Band gaps of crystals that contain yttrium

Below are band gaps of 10 crystals that contain yttrium. They come from rSCAN calculations run in VASP 6.6.1. These calculations start from structures already relaxed with r2SCAN. The mean atomic mass column is derived from the formula alone.

```
crystal      structure  mean atomic mass (u)  band gap (eV)
Y4P2O3           P-6m2                  51.7           0.00
Y3ScB8          P6/mmm                  33.2           0.00
YNbCoAu           Amm2                 109.4           0.00
Y5Ge3         P6_3/mcm                  82.8           0.00
YSc4InN6            Cm                  39.0           0.82
Y6ScInN8          P2/m                  50.3           0.90
Y2ScInN4         I-4m2                  49.2           1.22
YTeCl           P6_3mc                  84.0           1.95
Na3Y3Se5S           Cm                  63.6           2.32
La3Y3Nb2O14         C2                  49.7           3.29
```

No clear pattern links the band gap to the mean atomic mass in this set.